A comparison of mean nearest-neighbour distance and surface energy across films that contain silicon

Calculations with PET-MAD-S 1.6 in UPET 0.3.1 provide the mean nearest-neighbour distance and surface energy of 13 films that contain silicon, which are set out in the table below.

\begin{tabular}{lrrrr}
\hline
crystal & crystal structure & film & mean nearest-neighbour distance (Å) & surface energy (J/m²) \\
\hline
OsSi(001) & P2\_13 & 4.7 Å & 2.404 & 2.82 \\
Hf2SiC(100) & Pmn2\_1 & 4.8 Å & 2.231 & 2.56 \\
ZrTiSi2(010) & Pmc2\_1 & 5.1 Å & 2.500 & 2.36 \\
TiNbSi4(010) & Amm2 & 3.5 Å & 2.449 & 2.10 \\
MoSi2(001) & I4/mmm & 11.7 Å & 2.538 & 2.09 \\
CoSi(001) & P2\_13 & 8.9 Å & 2.273 & 2.06 \\
Co2NiSi6(10-10) & P-3m1 & 9.8 Å & 2.273 & 1.98 \\
TiSi2(001) & Cmcm & 5.3 Å & 2.475 & 1.94 \\
NiPdSi2(010) & Pmc2\_1 & 5.8 Å & 2.323 & 1.86 \\
ZrTiSi3Ge(100) & C2 & 6.5 Å & 2.541 & 1.59 \\
TiPdSi2(100) & Pmn2\_1 & 5.9 Å & 2.486 & 1.40 \\
Mg2Cu3Si(10-10) & P6\_3/mmc & 4.3 Å & 2.531 & 1.38 \\
SiGeO4(110) & C222\_1 & 5.1 Å & 1.651 & 0.70 \\
\hline
\end{tabular}

The largest mean nearest-neighbour distance in the table is found for ZrTiSi3Ge(100), namely 2.541 Å, and the smallest for SiGeO4(110), namely 1.651 Å. The surface energy offers little guidance as to the mean nearest-neighbour distance here, since the two show no clear connection across the table.